## Table of maximum gap near the Fermi level and maximum atomic spin moment for point defects in crystals that contain fluorine

Each of the 7 point defects in crystals that contain fluorine in this table has its maximum gap near the Fermi level and maximum atomic spin moment given, calculated with HSE06@PBE in GPAW 26.7.0. All structures were first relaxed with PBE. The calculations here then started from them.

| crystal | crystal structure | defect | max. gap near the Fermi level (eV) | max. spin moment of an atom (μB) |
|---|---|---|---|---|
| CdPtF6 | R-3 | Bi-doped, cell of 32 atoms | 2.6 | 0.18 |
| RhF3 | R-3c | 16.7% O | 1.7 | 0.27 |
| Ca3PbF8 | Pm-3m | S-doped, cell of 24 atoms | 3.8 | 0.29 |
| AlF3 | R-3c | Al vacancy, cell of 31 atoms | 8.5 | 0.33 |
| LiPF6 | R-3 | Li interstitial, +3% biaxial strain in the (0001) plane, cell of 33 atoms | 4.9 | 0.34 |
| CaClF | Pmmn | 25% Se, +1.2% biaxial strain in the (100) plane | 4.0 | 0.35 |
| NaYF4 | R-3m | 25% O | 5.0 | 0.47 |

Crystals with a larger maximum gap near the Fermi level mostly have a larger maximum atomic spin moment too. Compare the Al vacancy in AlF3 and CaClF with 25% Se. The maximum gap near the Fermi level of the Al vacancy in AlF3 is larger, 8.5 eV against 4.0 eV, but its maximum atomic spin moment is smaller: 0.33 μB against 0.35 μB.